Table 1 lists the change in volume per atom and distance to the site's neighbours of 11 point defects in crystals that contain oxygen. I calculated all values with MACE-MPA-0 in MACE 0.3.16.

```
crystal    crystal structure                                          defect  change in volume (%)  mean distance to neighbours (Å)
Ta2O5                   Pmmn                                        12.5% Al                  -1.8                             1.94
ScZnInO4                 R3m                      Ti-doped, cell of 28 atoms                  -1.2                             1.92
ScGaIn2O6                 R3                       W-doped, cell of 40 atoms                  -0.2                             2.13
BaSrTi2O6               Pmm2                      Fe-doped, cell of 40 atoms                  -0.1                             2.05
Ir3WO8                  Cmmm                       N-doped, cell of 24 atoms                   0.1                             1.95
Ti2MnNiO6                 R3                      Cr-doped, cell of 40 atoms                   0.2                             2.07
SnO2                  rutile                                          25% Au                   0.6                             2.10
SrTiO3                P4/mmm  5.56% N, +1% biaxial strain in the (001) plane                   0.9                             1.90
LiInO                 P4/mmm                                        12.5% Co                   1.0                             2.04
AlCuO2              P6_3/mmc                      Ga-doped, cell of 32 atoms                   1.4                             2.00
ZrTi3O8                 C222                      Ta-doped, cell of 36 atoms                   1.5                             1.99
```

I see no systematic connection between the distance to the site's neighbours and the change in volume per atom in these data. At 2.13 Å, the distance to the site's neighbours of W-doped ScGaIn2O6 is the largest in the table. The smallest distance to the site's neighbours, 1.90 Å, belongs to SrTiO3 with 5.56% N.